This table reports calculated maximum shift of a host atom, defect formation energy and density of states near the Fermi level for 10 point defects in crystals that contain nickel. All values come from PBE calculations performed in VASP.

```
crystal,crystal structure,defect,max. shift of a host atom (Å),defect formation energy (eV),DOS within 0.4 eV of the Fermi level (states/eV per atom)
Fe6NiPt,Fm-3m,"Pt vacancy, cell of 31 atoms",0.074,2.74,1.17
Al3NiAg2,P4/mmm,"Al-on-Ni antisite, cell of 24 atoms",0.114,2.73,0.36
Co3NiSi8,Cmmm,"B interstitial, cell of 25 atoms",1.676,2.63,0.21
ZrNi2,cubic Laves,"Zr-on-Ni antisite, cell of 24 atoms",0.148,2.21,1.03
NiAsSe,P2_13,"Se-on-Ni antisite, cell of 24 atoms",0.244,1.98,0.47
Al5Ni2,P6_3/mmc,"C interstitial, cell of 29 atoms",0.128,1.56,0.35
Ni2Si,antifluorite,"Si interstitial, cell of 25 atoms",0.045,1.12,0.60
Ni3Si,Cu3Au type,"B interstitial, cell of 33 atoms",0.102,1.04,0.48
CoNiB2,Amm2,"B vacancy (site 1 of 2), cell of 23 atoms",0.106,0.57,0.49
Ni2Pt,CdI2 type,"Pt-on-Ni antisite, cell of 27 atoms",0.088,-0.22,1.43
```

Among the crystals in the table, the B interstitial in Co3NiSi8 has the largest maximum shift of a host atom, at 1.676 Å, and the Si interstitial in Ni2Si has the smallest maximum shift of a host atom, at 0.045 Å. Crystals with a larger maximum shift of a host atom tend to have a lower density of states near the Fermi level, although the trend is not without exceptions. One departure from the trend concerns the Zr-on-Ni antisite in ZrNi2 and the B interstitial in Ni3Si. With 0.148 Å against 0.102 Å, the Zr-on-Ni antisite in ZrNi2 has the larger maximum shift of a host atom, but its density of states near the Fermi level (1.03 states/eV per atom) is higher than that of the B interstitial in Ni3Si (0.48 states/eV per atom). The 3 crystals that contain silicon have a mean maximum shift of a host atom of 0.608 Å, compared with 0.129 Å for the remaining ones. Only neutral defects are considered, and the energies refer to exchange of atoms with the pure elements.